# Calculated density and lattice parameter a for crystals of the WC type

The table below lists the density and lattice parameter a of 9 crystals of the WC type, all calculated with PET-OMat-S in UPET 0.3.1.

```
crystal,density (g/cm³),a (Å)
AlP,2.86,3.55
GaP,4.66,3.64
BP,3.32,3.03
LiCd,4.93,3.11
LuSc,6.75,3.42
GaN,6.76,2.97
ZnCo,8.43,2.60
InP,5.45,3.88
LiHf,7.41,2.96
```

- There is a general tendency in the table for a larger lattice parameter a to go along with a lower density.
- The tendency does not hold everywhere. Compared with BP, InP has a larger lattice parameter a (3.88 Å against 3.03 Å) but a higher density (5.45 g/cm³ against 3.32 g/cm³).
- The lattice parameter a ranges from 2.60 Å for ZnCo up to 3.88 Å for InP.
- If we separate the 4 crystals that contain phosphorus from the rest, the mean lattice parameter a comes to 3.52 Å for that group and 3.01 Å for the others.